## Distance to the site's neighbours and change in volume per atom across manganese-doped crystals

Listed here are 13 manganese-doped crystals, each with its distance to the site's neighbours and change in volume per atom as calculated in MACE at the MACE-MPA-0 level.

```
crystal     crystal structure                                                                defect  mean distance to neighbours (Å)  change in volume (%)
WO3                    P6/mmm                                            Mn-doped, cell of 24 atoms                           1.9142                  -2.0
MoSi2                  I4/mmm                                            Mn-doped, cell of 27 atoms                           2.5819                  -1.3
AgI               zinc blende                                            Mn-doped, cell of 32 atoms                           2.7359                  -0.8
AlFeO3                    R32                                            Mn-doped, cell of 40 atoms                           1.9811                  -0.2
KAg2SbS4                I-42m                                            Mn-doped, cell of 32 atoms                           2.4280                  -0.2
V2N3                    P-3m1                                            Mn-doped, cell of 35 atoms                           1.9925                  -0.1
TiS                   WC type                                            Mn-doped, cell of 36 atoms                           2.5299                   0.4
Ta2Ni                  I4/mcm                                            Mn-doped, cell of 24 atoms                           2.5901                   0.4
ZnCdSeS                  Pmm2  Mn-doped, +0.75% biaxial strain in the (100) plane, cell of 32 atoms                           2.4795                   0.4
CoNiSi4                  R-3m                                            Mn-doped, cell of 24 atoms                           2.3436                   0.5
LiInO2               I4_1/amd                                            Mn-doped, cell of 32 atoms                           2.2357                   1.0
MgZn2O3                  Imm2                                            Mn-doped, cell of 30 atoms                           2.0817                   1.1
ZnCu2GeTe4              I-42m                                            Mn-doped, cell of 32 atoms                           2.6968                   1.6
```

Mn-doped ZnCu2GeTe4 shows the largest change in volume per atom in this set, 1.6 %, and Mn-doped WO3 the smallest, -2.0 %. The change in volume per atom does not follow the distance to the site's neighbours in any recognisable pattern across this set. A similar distance to the site's neighbours does not guarantee a similar change in volume per atom, as Mn-doped MoSi2 and Mn-doped Ta2Ni show. Their distance to the site's neighbours values are 2.5819 Å and 2.5901 Å, but their change in volume per atom values are -1.3 % and 0.4 %. Taken as a group, the 3 crystals that contain zinc have a mean change in volume per atom of 1.0 %, the others one of -0.2 %.